Results for band gap, ionisation energy and electron affinity of films that contain bismuth

The band gap, ionisation energy and electron affinity of 16 films that contain bismuth were calculated with HSE06@PBE by means of GPAW. The values are reported in the table below. The structures used here had previously been relaxed with PBEsol.

| crystal | crystal structure | film | band gap (eV) | ionisation energy (eV) | electron affinity (eV) |
|---|---|---|---|---|---|
| LaBiSe2O(100) | P4/nmm | 8.2 Å | 1.519 | 5.553 | 4.03 |
| AlBBiAs(11-20) | R3m | 3.9 Å | 1.733 | 5.260 | 3.53 |
| BiPO4(001) | Cmcm | 3.6 Å | 4.525 | 8.127 | 3.60 |
| Ga5In3Bi2N10(11-20) | – | 8 Å, Bi at the surface | 2.438 | 5.411 | 2.97 |
| SrBiSbO6(11-20) | P312 | 8.2 Å | 2.595 | 8.240 | 5.65 |
| CsBiBrF5(11-20) | – | 8 Å, Br at the surface | 3.118 | 8.655 | 5.54 |
| K3Ag2Bi5S10(11-20) | – | 10 Å, Ag at the surface | 1.390 | 5.721 | 4.33 |
| BiSbTe2Se(010) | Cm | 4.2 Å | 1.786 | 5.186 | 3.40 |
| InBiS3(010) | P2_1/m | 7.7 Å | 2.488 | 6.085 | 3.60 |
| Al3BiAs2(100) | I-4m2 | 10.4 Å | 0.650 | 4.848 | 4.20 |
| KBiS2(11-20) | – | 10 Å, K at the surface | 1.837 | 4.788 | 2.95 |
| CdBiS2Cl(001) | Pnma | 6.3 Å | 2.069 | 6.112 | 4.04 |
| BiF3(010) | Pnma | 3.6 Å | 5.683 | 9.316 | 3.63 |
| Al2Ga4BiSbP4(11-20) | – | 8 Å, Bi at the surface | 1.413 | 5.128 | 3.71 |
| BaNaBi(10-10) | P-62m | 22.3 Å | 0.805 | 2.986 | 2.18 |
| BiSI(010) | Pnma | 4.2 Å | 3.028 | 6.905 | 3.88 |

A tendency is seen for the ionisation energy to increase with the band gap: crystals with a larger band gap mostly show a higher ionisation energy. The tendency does not hold for KBiS2(11-20) and K3Ag2Bi5S10(11-20). Here KBiS2(11-20) has the larger band gap (1.837 eV, against 1.390 eV for K3Ag2Bi5S10(11-20)), but its ionisation energy, 4.788 eV, is lower than the 5.721 eV found for K3Ag2Bi5S10(11-20). Averaged over the 3 crystals that contain aluminium, the band gap amounts to 1.265 eV. For the rest of the table the corresponding mean is 2.560 eV. The band gap ranges from 0.650 eV for Al3BiAs2(100) to 5.683 eV for BiF3(010).